The maximum zone-centre phonon frequency without LO shift and mean nearest-neighbour distance given here for 15 crystals that contain titanium are results of SevenNet-0 calculations carried out with SevenNet.

```json
[
  {"crystal": "TiAlBi2O6", "structure": "Fm-3m", "max. phonon at Γ, no LO shift (cm⁻¹)": 703.4, "mean nearest-neighbour distance (Å)": 2.0939},
  {"crystal": "HfTi3S8", "structure": "P-4m2", "max. phonon at Γ, no LO shift (cm⁻¹)": 320.8, "mean nearest-neighbour distance (Å)": 2.5030},
  {"crystal": "HfTiNbN3", "structure": "P3m1", "max. phonon at Γ, no LO shift (cm⁻¹)": 564.1, "mean nearest-neighbour distance (Å)": 2.1751},
  {"crystal": "Hf2Ti3C2N3", "structure": "Cm", "max. phonon at Γ, no LO shift (cm⁻¹)": 665.0, "mean nearest-neighbour distance (Å)": 2.1701},
  {"crystal": "Ca2TiRuO6", "structure": "I4/m", "max. phonon at Γ, no LO shift (cm⁻¹)": 739.3, "mean nearest-neighbour distance (Å)": 2.0612},
  {"crystal": "SrTiAl2O6", "structure": "I-42m", "max. phonon at Γ, no LO shift (cm⁻¹)": 806.5, "mean nearest-neighbour distance (Å)": 1.9750},
  {"crystal": "Ti2NbAlC2", "structure": "P3m1", "max. phonon at Γ, no LO shift (cm⁻¹)": 646.4, "mean nearest-neighbour distance (Å)": 2.2601},
  {"crystal": "Ti4Ga2CN", "structure": "P-3m1", "max. phonon at Γ, no LO shift (cm⁻¹)": 560.0, "mean nearest-neighbour distance (Å)": 2.2768},
  {"crystal": "TiTaO4", "structure": "Cmc2_1", "max. phonon at Γ, no LO shift (cm⁻¹)": 839.7, "mean nearest-neighbour distance (Å)": 1.9315},
  {"crystal": "TiIr", "structure": "CsCl type", "max. phonon at Γ, no LO shift (cm⁻¹)": 139.5, "mean nearest-neighbour distance (Å)": 2.7034},
  {"crystal": "HfTiSi4", "structure": "Amm2", "max. phonon at Γ, no LO shift (cm⁻¹)": 359.4, "mean nearest-neighbour distance (Å)": 2.5484},
  {"crystal": "TiO2", "structure": "I4_1/amd", "max. phonon at Γ, no LO shift (cm⁻¹)": 545.8, "mean nearest-neighbour distance (Å)": 1.9518},
  {"crystal": "Ti2NiSe2S2", "structure": "C2/m", "max. phonon at Γ, no LO shift (cm⁻¹)": 321.9, "mean nearest-neighbour distance (Å)": 2.4408},
  {"crystal": "TiAg3", "structure": "Cu3Au type", "max. phonon at Γ, no LO shift (cm⁻¹)": 205.7, "mean nearest-neighbour distance (Å)": 2.9224},
  {"crystal": "HfTiCO", "structure": "P4/mmm", "max. phonon at Γ, no LO shift (cm⁻¹)": 490.2, "mean nearest-neighbour distance (Å)": 2.2108}
]
```

A mean nearest-neighbour distance of 2.9224 Å is calculated for TiAg3, the largest value in the table. The smallest, 1.9315 Å, belongs to TiTaO4. A tendency is seen for the mean nearest-neighbour distance to be smaller in crystals whose maximum zone-centre phonon frequency without LO shift is higher. An exception is Hf2Ti3C2N3: its maximum zone-centre phonon frequency without LO shift is higher than that of TiO2 (665.0 cm⁻¹ against 545.8 cm⁻¹), yet its mean nearest-neighbour distance is larger (2.1701 Å against 1.9518 Å). The tendency is likewise not followed by Ti4Ga2CN when compared with HfTiCO. With 560.0 cm⁻¹ against 490.2 cm⁻¹, the maximum zone-centre phonon frequency without LO shift of Ti4Ga2CN is higher, while its mean nearest-neighbour distance of 2.2768 Å is larger than the mean nearest-neighbour distance of 2.2108 Å found for HfTiCO. No statement on whether these crystals can be made is implied by the calculations. Some of them have not been made and exist only on paper.